Table of longitudinal speed of sound, density and mean nearest-neighbour distance, crystals that contain strontium

The table lists the longitudinal speed of sound, density and mean nearest-neighbour distance of 7 crystals that contain strontium. All values were calculated with HSE06 in VASP 6.6.1.

```
crystal,longitudinal speed of sound (km/s),density (g/cm³),mean nearest-neighbour distance (Å)
SrMg2AsP (P3m1),5.74,3.347,2.73
SrSnO3 (cubic perovskite),6.88,6.316,2.20
Sr2TiSnO6 (Fm-3m),7.47,5.772,2.13
SrTiO3 (cubic perovskite),8.35,5.145,2.11
Sr2NbAlO6 (Fm-3m),7.85,5.533,2.09
Sr2YFeO6 (Fm-3m),6.80,5.342,2.08
Sr2LuFeO6 (Fm-3m),6.32,6.562,2.07
```

Of all entries, SrTiO3 shows the highest longitudinal speed of sound, 8.35 km/s. At the other end is SrMg2AsP, with 5.74 km/s. Sorting by longitudinal speed of sound does not sort the mean nearest-neighbour distance in any clear way.